Films that contain nitrogen: work function and density of states near the Fermi level

This file holds work function and density of states near the Fermi level for 17 films that contain nitrogen. The values come from r2SCAN calculations run in VASP 6.6.1. Structure relaxation was done with PBE prior to the calculations listed here.

| crystal | crystal structure | film | work function (eV) | DOS within 0.2 eV of the Fermi level (states/eV per atom) |
|---|---|---|---|---|
| VN(10-10) | NiAs type | 7.1 Å | 4.281 | 0.65 |
| Hf3TiNb2N6(100) | C2/m | 20.0 Å | 2.439 | 0.34 |
| Ti4CN(100) | Cmmm | 10.6 Å | 3.630 | 0.83 |
| HfMoN2(11-20) | P-6m2 | 5.5 Å | 3.501 | 0.24 |
| Hf4N3(11-20) | R3m | 6.4 Å | 3.579 | 0.56 |
| FeN(110) | – | 9 Å, Fe at the surface | 5.061 | 0.59 |
| ZrTiN(100) | Pmn2_1 | 6.4 Å | 2.997 | 0.93 |
| AlFe2N3(110) | – | 9 Å, Al at the surface | 4.624 | 0.31 |
| Ti5CN4(010) | Immm | 8.5 Å | 3.041 | 0.36 |
| TiMoN(100) | I-4m2 | 6.4 Å | 3.881 | 0.78 |
| HfNb3N4(100) | Imm2 | 4.5 Å | 3.962 | 0.62 |
| Ti2CrN3(10-10) | P-3m1 | 5.2 Å | 3.731 | 0.42 |
| ZrWN2(11-20) | P-6m2 | 3.7 Å | 2.938 | 0.44 |
| TaN(10-10) | P-62m | 15.1 Å | 3.713 | 0.30 |
| Nb2CN(100) | Imm2 | 6.0 Å | 4.000 | 0.60 |
| Ti6CN5(010) | C2/m | 13.6 Å | 2.940 | 0.38 |
| HfMoCN(11-20) | P3m1 | 4.5 Å | 3.822 | 0.67 |

In this table, the work function says little about the density of states near the Fermi level. FeN(110) has the largest work function in the table, 5.061 eV. Hf3TiNb2N6(100) has the smallest work function, 2.439 eV.